# The minimum direct gaps of crystals that contain calcium

Using VASP 6.6.1 with DD-RSH-CAM, the minimum direct gaps were calculated for 15 crystals that contain calcium, and the table below gives the values. Structural relaxation had already been done with r2SCAN, and the calculations use those structures. No calculation is needed for the mean atomic mass, which is given by the formula.

| crystal | structure | minimum direct gap (eV) | mean atomic mass (u) |
|---|---|---|---|
| Sr2CaO3 | P-3m1 | 6.533 | 43.9 |
| Ca2SeS | R-3m | 4.563 | 47.8 |
| SrCa2N2 | P-3m1 | 3.146 | 39.2 |
| SrCa2As2 | P-3m1 | 2.481 | 63.5 |
| SrCa2P2 | P-3m1 | 2.959 | 45.9 |
| Ca2SiO4 | I4/mmm | 8.969 | 24.6 |
| Sr2CaSe3 | P-3m1 | 4.301 | 75.4 |
| SrCa2Sb2 | P-3m1 | 2.390 | 82.3 |
| Sr2CaTe3 | P-3m1 | 3.653 | 99.7 |
| SrCa2Te3 | P-3m1 | 3.680 | 91.8 |
| SrCa2S3 | P-3m1 | 4.800 | 44.0 |
| Ba2SrCaLi4Bi4 | C2/m | 1.061 | 105.5 |
| Ca2ZnO3 | P-3m1 | 6.280 | 32.3 |
| Ca3HfSnO7 | I4mm | 6.471 | 44.1 |
| CaO | rock salt | 7.412 | 28.0 |

The minimum direct gap spans from 1.061 eV for Ba2SrCaLi4Bi4 up to 8.969 eV for Ca2SiO4. In most cases, a crystal with a larger minimum direct gap has a lower mean atomic mass. For Ca2SeS and SrCa2N2 the tendency does not hold. With 4.563 eV, the minimum direct gap of Ca2SeS is larger than the 3.146 eV of SrCa2N2, yet its mean atomic mass, 47.8 u, is higher than 39.2 u. Along the series SrCa2N2 3.146 eV, SrCa2P2 2.959 eV, SrCa2As2 2.481 eV, SrCa2Sb2 2.390 eV, in which one element moves down its group, the minimum direct gap falls at each step.